Here we compare electron affinity, ionisation energy and minimum direct gap for 10 films that contain gallium. The values come from calculations with RPBE, run in VASP 6.6.1. Each crystal structure was first relaxed with PBE, then used in these calculations.

| crystal | crystal structure | film | electron affinity (eV) | ionisation energy (eV) | minimum direct gap (eV) |
|---|---|---|---|---|---|
| AlGaInAs3(010) | Imm2 | 6.2 Å | 4.573 | 4.922 | 0.9 |
| AlGa2As3(100) | Imm2 | 10.2 Å | 4.089 | 4.990 | 1.3 |
| GaIn4As5(100) | Imm2 | 8.6 Å | 3.944 | 4.843 | 0.9 |
| Ga2InAs2P(11-20) | P3m1 | 10.3 Å | 3.894 | 4.916 | 1.0 |
| GaInSbAs(11-20) | R3m | 8.8 Å | 3.892 | 4.655 | 0.8 |
| Al2Ga3As5(100) | Imm2 | 8.1 Å | 3.854 | 5.061 | 1.2 |
| GaAs(11-20) | wurtzite | 10.1 Å | 3.853 | 5.030 | 1.2 |
| Ga2SbAs(11-20) | R3m | 8.5 Å | 3.834 | 4.654 | 0.9 |
| AlGa2N3(11-20) | P3m1 | 8.0 Å | 3.782 | 5.426 | 1.7 |
| GaAlSb2(11-20) | R3m | 4.4 Å | 3.686 | 4.905 | 1.4 |

Minimum direct gap spans from 0.8 eV for GaInSbAs(11-20) to 1.7 eV for AlGa2N3(11-20). So AlGa2N3(11-20) has the largest minimum direct gap and GaInSbAs(11-20) the smallest minimum direct gap. There is a tendency here. Crystals with a higher ionisation energy mostly show a larger minimum direct gap too. Not every crystal fits. Al2Ga3As5(100) has a higher ionisation energy than GaAlSb2(11-20) (5.061 eV against 4.905 eV), but a smaller minimum direct gap (1.2 eV against 1.4 eV). Group the crystals by whether they contain indium. There are 4 that do, with a mean minimum direct gap of 0.9 eV. The others have a mean of 1.3 eV.